This table holds minimum optical phonon frequency, Young's modulus, bulk modulus and volume per atom for 13 crystals that contain lanthanum. The calculations used SevenNet-0 as implemented in SevenNet.

```
crystal            structure  min. optical phonon at Γ (cm⁻¹)  Young's modulus (GPa)  bulk modulus (GPa)  volume per atom (Å³)
LaYGa2O6              P4/mmm                           −165.6                 205.12              179.78                  11.6
NaLaZr2O6             P4/mmm                            −89.8                 182.59              161.87                  14.4
LaYAl2O6               P-3m1                             98.0                 137.06              157.29                  12.9
LaYGa2O6               P-3m1                             88.7                 137.48              151.76                  13.6
KLaRu2O6              P4/mmm                             67.8                 145.66              151.01                  12.6
LaLu2BiO6              P-3m1                            −25.8                 141.15              136.39                  16.1
La2YAlO6                 R-3                             90.7                 130.26              132.10                  13.4
La2Cu2PbO6            I4/mmm                            −30.2                  98.11              128.26                  13.8
La2GaPt2As              Imm2                             39.7                  46.17               93.91                  23.1
LaFeS3      cubic perovskite                            −73.4                  55.89               83.97                  18.4
La2GaPd2As              Imm2                             33.2                  45.69               77.25                  23.2
La4InSi4Sn              P4/m                             49.0                  58.41               60.02                  25.5
LaIn2SiGe               I4mm                             31.2                  18.77               55.40                  24.7
```

Knowing the minimum optical phonon frequency of a crystal here does not tell much about its Young's modulus. Across the table, the minimum optical phonon frequency ranges from −165.6 cm⁻¹ for LaYGa2O6 (P4/mmm) to 98.0 cm⁻¹ for LaYAl2O6. Imaginary phonon frequencies appear in the table as negative numbers. Any one of them shows that the structure is not stable as it is.